Using VASP 6.6.1 with PBEsol, we calculated the longitudinal speed of sound and density of states near the Fermi level of 8 crystals that contain niobium. The results are tabulated here.

| crystal | longitudinal speed of sound (km/s) | DOS within 0.2 eV of the Fermi level (states/eV per atom) |
|---|---|---|
| NbGe (rock salt) | 5.5 | 0.7 |
| NbAlWC (P-6m2) | 6.3 | 0.4 |
| NbPd3 (I4/mmm) | 5.6 | 0.5 |
| TaNb (P2_1/m) | 4.6 | 1.3 |
| Nb2Ge (CdI2 type) | 5.2 | 0.6 |
| Nb4CN3 (Pm-3m) | 8.3 | 0.5 |
| TaNb2CN2 (Amm2) | 7.6 | 0.4 |
| TiNb (Cmmm) | 5.4 | 1.6 |

We find the lowest longitudinal speed of sound for TaNb, 4.6 km/s, and the highest for Nb4CN3, 8.3 km/s. Crystals with a higher density of states near the Fermi level tend to have a lower longitudinal speed of sound. This does not hold for Nb4CN3 and NbAlWC: Nb4CN3 has the higher density of states near the Fermi level (0.5 states/eV per atom against 0.4 states/eV per atom), but its longitudinal speed of sound is higher (8.3 km/s against 6.3 km/s). Crystals that contain carbon (3 in total) have a mean longitudinal speed of sound of 7.4 km/s, against 5.3 km/s for the others.